### Mean nearest-neighbour distance, density, formation energy and maximum zone-centre phonon frequency without LO shift of crystals of space group P-4m2

Calculated with SevenNet-l3i5 in SevenNet 0.13.0: mean nearest-neighbour distance, density, formation energy and maximum zone-centre phonon frequency without LO shift for 10 crystals of space group P-4m2.

| crystal | mean nearest-neighbour distance (Å) | density (g/cm³) | formation energy (eV/atom) | max. phonon at Γ, no LO shift (cm⁻¹) |
|---|---|---|---|---|
| GaAlP2 | 2.377 | 3.2 | −0.54 | 392.66 |
| GaAlAs2 | 2.488 | 4.3 | −0.43 | 333.06 |
| GaAlN2 | 1.921 | 4.6 | −0.98 | 702.56 |
| Zr3Ti3In2C2 | 2.364 | 6.4 | −0.58 | 562.55 |
| Bi2I2NCl | 2.935 | 6.9 | 0.32 | 282.40 |
| ZrHfNb2O8 | 2.053 | 7.1 | −2.82 | 594.52 |
| HfSnO4 | 2.047 | 8.6 | −2.49 | 661.28 |
| Co2NiIrGe2 | 2.372 | 10.8 | −0.12 | 288.96 |
| CoNi3PdPt3 | 2.565 | 14.6 | −0.09 | 265.52 |
| NiPt2IrGe2 | 2.465 | 14.6 | −0.31 | 264.06 |

Bi2I2NCl has the largest mean nearest-neighbour distance at 2.935 Å. GaAlN2 has the smallest mean nearest-neighbour distance at 1.921 Å. Crystals with a higher maximum zone-centre phonon frequency without LO shift mostly have a smaller mean nearest-neighbour distance, with some exceptions. One exception: the maximum zone-centre phonon frequency without LO shift of Bi2I2NCl is higher than that of NiPt2IrGe2, 282.40 cm⁻¹ against 264.06 cm⁻¹, yet its mean nearest-neighbour distance, 2.935 Å, is larger than 2.465 Å. GaAlN2 1.921 Å, GaAlP2 2.377 Å, GaAlAs2 2.488 Å: going down the group, mean nearest-neighbour distance increases each time.

These calculations do not show whether all of these crystals can be made. Some exist only on paper.